LDA calculations in CP2K 2026.2 give the surface energy, band gap and electron affinity of the 7 films that contain sulfur listed here.

```
crystal        crystal structure    film  surface energy (J/m²)  band gap (eV)  electron affinity (eV)
SnPb2S3(010)                Immm   8.8 Å                  0.388          0.488                     3.8
Zn2SeS(11-20)                R3m   5.8 Å                  0.604          2.024                     3.8
Pb2SeS(11-20)                R3m   8.4 Å                  0.439          1.000                     3.8
PbS(001)               rock salt  17.5 Å                  0.326          0.773                     3.8
Zn5TeS4(100)               I-4m2   7.7 Å                  0.546          1.454                     3.6
PbSnS2(110)               P4/mmm  11.8 Å                  0.263          0.915                     3.6
NaBiS2(11-20)               R-3m   8.0 Å                  0.585          1.554                     3.2
```

As a rule, where the surface energy is higher, the band gap is larger too. Exceptions exist. For SnPb2S3(010), the surface energy is 0.388 J/m² and the band gap 0.488 eV, for PbSnS2(110) they are 0.263 J/m² and 0.915 eV, so the surface energy of SnPb2S3(010) is higher while its band gap is smaller. The band gap ranges from 0.488 eV for SnPb2S3(010) to 2.024 eV for Zn2SeS(11-20).